# Crystals of space group I-4m2: band gaps

This table covers 14 crystals of space group I-4m2. Its columns hold the band gaps, which we obtain from HSE06 calculations in VASP 6.6.1. The calculations start from crystal structures that PBE has already relaxed. The formula gives the mean atomic mass directly, independent of the calculations.

```json
[
  {"crystal": "ScGeSbTe4", "band gap (eV)": 0.00, "mean atomic mass (u)": 107.1},
  {"crystal": "Ga3SbAs2", "band gap (eV)": 0.57, "mean atomic mass (u)": 80.1},
  {"crystal": "GaIn2As2P", "band gap (eV)": 0.64, "mean atomic mass (u)": 80.0},
  {"crystal": "ScSnSe2I", "band gap (eV)": 1.07, "mean atomic mass (u)": 89.7},
  {"crystal": "MgCd2Te3", "band gap (eV)": 1.91, "mean atomic mass (u)": 105.3},
  {"crystal": "Zn5TeSe2S2", "band gap (eV)": 2.04, "mean atomic mass (u)": 67.7},
  {"crystal": "Zn2CdS3", "band gap (eV)": 2.67, "mean atomic mass (u)": 56.6},
  {"crystal": "Zn4CdS5", "band gap (eV)": 2.87, "mean atomic mass (u)": 53.4},
  {"crystal": "Mg4CdSe5", "band gap (eV)": 2.92, "mean atomic mass (u)": 60.4},
  {"crystal": "ScTaO4", "band gap (eV)": 4.11, "mean atomic mass (u)": 48.3},
  {"crystal": "ZrSiO4", "band gap (eV)": 4.93, "mean atomic mass (u)": 30.6},
  {"crystal": "Na2LaLuO4", "band gap (eV)": 5.03, "mean atomic mass (u)": 53.0},
  {"crystal": "TaAlSi2O8", "band gap (eV)": 5.46, "mean atomic mass (u)": 32.7},
  {"crystal": "ZrHfSi2O8", "band gap (eV)": 6.48, "mean atomic mass (u)": 37.8}
]
```

ZrHfSi2O8 has the largest band gap in the table, 6.48 eV, and ScGeSbTe4 has the smallest band gap, 0.00 eV. On the whole, the crystals with the larger band gap have the lower mean atomic mass. Compare MgCd2Te3 and Ga3SbAs2. The band gap of MgCd2Te3 is larger, 1.91 eV against 0.57 eV, but its mean atomic mass is higher: 105.3 u against 80.1 u. The mean band gap comes to 5.20 eV for the 5 crystals that contain oxygen, against 1.63 eV for the rest.